### Values of band gap and density for a set of crystals that contain oxygen

For 11 crystals that contain oxygen, the band gap and density below were computed with r2SCAN using the unnamed plane-wave code. Unlike the other columns, the mean atomic mass needs no calculation. The formula gives it.

```
crystal,structure,band gap (eV),density (g/cm³),mean atomic mass (u)
HfSnO4,P-4m2,2.58,8.8,60
In2O3,R-3c,1.80,7.2,56
Ba2CaTeO6,Fm-3m,4.17,6.0,54
SnO2,Cmce,2.63,6.0,50
CoPdO2,R-3m,0.00,8.0,49
GeSn3O8,Pmm2,1.51,6.8,46
MnO,rock salt,0.00,5.3,35
Si3SnO8,Cmmm,4.35,5.2,28
TiO2,anatase,2.53,3.9,27
SiO2,Pmma,6.18,1.9,20
MgO2,Pa-3,4.65,3.3,19
```

There is a trend here. As the mean atomic mass goes up, the density tends to go up too. Expect some exceptions. The trend does not hold for every pair. Compare Ba2CaTeO6 with CoPdO2. The mean atomic mass of Ba2CaTeO6 is 54 u, that of CoPdO2 is 49 u. But the density of Ba2CaTeO6 is lower, at 6.0 g/cm³ against 8.0 g/cm³. The atoms of Ba2CaTeO6 are heavier than those of CoPdO2. Still, Ba2CaTeO6 has the lower density. This is fully explained by volume. The volume per atom is 14.87 Å³ for Ba2CaTeO6 and 10.23 Å³ for CoPdO2. Which crystal has the highest density? It is HfSnO4, at 8.8 g/cm³. The lowest belongs to SiO2, at 1.9 g/cm³.